Volume per atom and density of crystals that contain cobalt

Calculations with EAM in LAMMPS gave the volume per atom and density of 11 crystals that contain cobalt, which are collected in the table. The mean atomic mass requires no calculation of the kind described here. It is fixed by the formula.

```json
[
  {"crystal": "CoNi3 (Cmmm)", "volume per atom (Å³)": 10.96, "mean atomic mass (u)": 59, "density (g/cm³)": 8.90},
  {"crystal": "CoCu (NiAs type)", "volume per atom (Å³)": 11.39, "mean atomic mass (u)": 61, "density (g/cm³)": 8.93},
  {"crystal": "FeCoNiCu (Pmm2)", "volume per atom (Å³)": 11.42, "mean atomic mass (u)": 59, "density (g/cm³)": 8.62},
  {"crystal": "Fe13Co3 (P4/mmm)", "volume per atom (Å³)": 11.59, "mean atomic mass (u)": 56, "density (g/cm³)": 8.09},
  {"crystal": "AlFe3Co4 (Im-3m)", "volume per atom (Å³)": 11.69, "mean atomic mass (u)": 54, "density (g/cm³)": 7.64},
  {"crystal": "CoNi2Pd (I-4m2)", "volume per atom (Å³)": 12.11, "mean atomic mass (u)": 71, "density (g/cm³)": 9.69},
  {"crystal": "Co3Pd (P-3m1)", "volume per atom (Å³)": 12.24, "mean atomic mass (u)": 71, "density (g/cm³)": 9.60},
  {"crystal": "ZrCo6Mo (Pmm2)", "volume per atom (Å³)": 12.56, "mean atomic mass (u)": 68, "density (g/cm³)": 8.94},
  {"crystal": "Fe2Co2Pd3 (I4mm)", "volume per atom (Å³)": 12.93, "mean atomic mass (u)": 78, "density (g/cm³)": 10.07},
  {"crystal": "TaCo2 (P6_3/mmc)", "volume per atom (Å³)": 13.01, "mean atomic mass (u)": 100, "density (g/cm³)": 12.71},
  {"crystal": "CoCuAgPd (P3m1)", "volume per atom (Å³)": 15.62, "mean atomic mass (u)": 84, "density (g/cm³)": 8.95}
]
```

As a tendency, the crystals whose density is higher also show a higher mean atomic mass. CoNi2Pd and CoCuAgPd do not follow the tendency. The density is 9.69 g/cm³ for CoNi2Pd and 8.95 g/cm³ for CoCuAgPd, so higher for CoNi2Pd, while the mean atomic mass of CoNi2Pd (71 u) is lower than that of CoCuAgPd (84 u). CoCuAgPd is the less dense of the two even though its atoms are heavier. The reason is that they take up more room, with a volume per atom of 15.62 Å³ against 12.11 Å³ for CoNi2Pd. Since density is the mean atomic mass divided by the volume per atom, the larger volume outweighs the heavier atoms. Although CoCu and CoCuAgPd are close in density, at 8.93 g/cm³ and 8.95 g/cm³, their mean atomic mass is 61 u and 84 u respectively. Of all entries, TaCo2 has the highest density (12.71 g/cm³) and AlFe3Co4 the lowest (7.64 g/cm³).